**Volume per atom, density and band gap in a set of crystals of space group Fmm2**

The table gives the volume per atom, density and band gap of 8 crystals of space group Fmm2, all of which I computed at the HSE06 level using VASP.

```json
[
  {"crystal": "Na2HgSnTe2S2", "volume per atom (Å³)": 32.480, "density (g/cm³)": 4.375, "band gap (eV)": 0.7},
  {"crystal": "Cu2HgSnTe4", "volume per atom (Å³)": 30.369, "density (g/cm³)": 6.540, "band gap (eV)": 0.5},
  {"crystal": "GaAgHg2Se2S2", "volume per atom (Å³)": 25.526, "density (g/cm³)": 6.512, "band gap (eV)": 0.9},
  {"crystal": "Ga6Cu2As3PTe4", "volume per atom (Å³)": 24.741, "density (g/cm³)": 5.502, "band gap (eV)": 1.0},
  {"crystal": "Ga6Cu2AsP3Te4", "volume per atom (Å³)": 24.024, "density (g/cm³)": 5.286, "band gap (eV)": 1.1},
  {"crystal": "Cu2HgSnSe2S2", "volume per atom (Å³)": 23.204, "density (g/cm³)": 5.980, "band gap (eV)": 0.6},
  {"crystal": "CdCu2SnSe2S2", "volume per atom (Å³)": 23.112, "density (g/cm³)": 5.211, "band gap (eV)": 1.0},
  {"crystal": "Na4PC4N3", "volume per atom (Å³)": 18.459, "density (g/cm³)": 1.597, "band gap (eV)": 4.6}
]
```

In terms of density, Cu2HgSnTe4 (6.540 g/cm³) and Na4PC4N3 (1.597 g/cm³) mark the two ends of the set. Crystals with a higher density tend to have a smaller band gap. An exception: Ga6Cu2As3PTe4 has a higher density than Na2HgSnTe2S2 (5.502 g/cm³ against 4.375 g/cm³), yet its band gap of 1.0 eV is larger than the 0.7 eV of Na2HgSnTe2S2.